Listed below are the density and mean nearest-neighbour distance of 16 crystals that contain tin, as calculated with PET-OMat-S in UPET. Unlike the other quantities, the mean atomic mass was not calculated but derived from the formula.

```
crystal            density (g/cm³)  mean nearest-neighbour distance (Å)  mean atomic mass (u)
CuSn4 (I4/mmm)               7.306                                 3.02                 107.7
Ge4SnTe5 (I4/mmm)            6.131                                 2.96                 104.7
Ag3Au2PdSn2 (Pm)            11.646                                 2.92                 132.7
GeSn3Pb4 (Cm)                6.818                                 2.84                 157.2
SiSn4Pb3 (Cm)                6.315                                 2.81                 140.6
NaSn2As2 (R-3m)              5.069                                 2.80                  82.1
VSn2 (Fddd)                  7.791                                 2.80                  96.1
Cu3Ag3SnSb (Pmm2)            9.031                                 2.78                  94.3
NiCu2Sn (Cmcm)               9.145                                 2.58                  76.1
Zn3Sn5SeS7 (P3m1)            3.871                                 2.53                  68.3
LaNi2SiSn (I4mm)             7.182                                 2.53                  80.6
Si5Ge2Sn (P3m1)              3.671                                 2.43                  50.5
Ce2SnO6 (P-3m1)              7.069                                 2.28                  55.0
SiSn4C3 (Pmm2)               5.780                                 2.21                  67.4
SrSnO3 (Pnma)                6.131                                 2.18                  50.9
SiSn2C3 (Cm)                 4.799                                 1.89                  50.3
```

Crystals with a higher mean atomic mass tend to have a larger mean nearest-neighbour distance as well. The tendency does not hold for GeSn3Pb4 and CuSn4. With a mean atomic mass of 157.2 u, GeSn3Pb4 exceeds CuSn4 (107.7 u), but its mean nearest-neighbour distance, 2.84 Å, is smaller than that of CuSn4, 3.02 Å. Values of the mean nearest-neighbour distance range from 1.89 Å for SiSn2C3 to 3.02 Å for CuSn4. A similar mean atomic mass does not imply a similar mean nearest-neighbour distance, as shown by Si5Ge2Sn (50.5 u, 2.43 Å) and SiSn2C3 (50.3 u, 1.89 Å). Calculations of this kind do not show whether all of these crystals can be made, and some of them exist only on paper.